### Calculated bulk modulus and mean nearest-neighbour distance of crystals that contain chlorine

Here we compare 6 crystals that contain chlorine by their bulk modulus and mean nearest-neighbour distance. The values are not measured but calculated, with PBE in GPAW 26.7.0.

```
crystal,bulk modulus (GPa),mean nearest-neighbour distance (Å)
K2WCl6 (Fm-3m),12.6,2.633
K4I3Cl (Pm-3m),11.8,3.505
Cs3Br2Cl (P-6m2),10.7,3.629
Na4BrCl3 (Pm-3m),22.7,2.889
KCl (rock salt),16.7,3.176
Li4BrCl3 (Cmmm),31.5,2.597
```

There is a tendency for bulk modulus and mean nearest-neighbour distance to run in opposite directions: a higher bulk modulus generally comes with a smaller mean nearest-neighbour distance. The tendency has exceptions. One is Na4BrCl3, which has a higher bulk modulus than K2WCl6 (22.7 GPa against 12.6 GPa) but a mean nearest-neighbour distance of 2.889 Å, larger than the 2.633 Å of K2WCl6.